**Point defects in crystals that contain gold compared by outward shift of the neighbours and maximum shift of a host atom**

The values in the following table, the outward shift of the neighbours and maximum shift of a host atom of 14 point defects in crystals that contain gold, were obtained from r2SCAN calculations in VASP 6.6.1.

| crystal | crystal structure | defect | mean outward shift of neighbours (Å) | max. shift of a host atom (Å) |
|---|---|---|---|---|
| CuAu3 | Cu3Au type | Cu vacancy, cell of 31 atoms | -0.014 | 0.0 |
| Ti3Au | Pm-3n | Ti-on-Au antisite, cell of 32 atoms | 0.003 | 0.0 |
| KAuCl4 | P2_1/c | Au vacancy (site 2 of 2), cell of 23 atoms | -0.080 | 1.1 |
| RbKAu2 | Heusler | Au vacancy, cell of 31 atoms | 0.093 | 0.1 |
| CaAuAs | P6_3/mmc | Au vacancy, cell of 23 atoms | -0.120 | 0.1 |
| AuPt | R-3m | Au-on-Pt antisite, cell of 32 atoms | 0.019 | 0.0 |
| ScAuGe | P6_3mc | Sc-on-Ge antisite, cell of 36 atoms | 0.028 | 0.2 |
| Sr2Au2AsP | P-6m2 | P-on-As antisite, cell of 24 atoms | -0.100 | 0.1 |
| Au5Sn | R32 | Sn-on-Au antisite (next to 9 Au and 3 Sn), cell of 24 atoms | 0.037 | 0.2 |
| ZnAu | CsCl type | Au vacancy, cell of 31 atoms | -0.078 | 0.1 |
| ScAu3 | P6_3/mmc | Au vacancy, cell of 23 atoms | -0.043 | 0.1 |
| AuPd | R-3m | Au vacancy, cell of 31 atoms | -0.052 | 0.1 |
| ScAuSi | P-6m2 | Sc vacancy (site 2 of 2), cell of 23 atoms | -0.051 | 0.1 |
| In2Au2BiSb | P-4m2 | In vacancy (site 1 of 2), cell of 23 atoms | 0.067 | 0.3 |

Among these crystals, the Au vacancy in CaAuAs has the smallest outward shift of the neighbours, -0.120 Å, and the Au vacancy in RbKAu2 the largest, 0.093 Å. In this table, the maximum shift of a host atom and the outward shift of the neighbours show no clear relation to each other.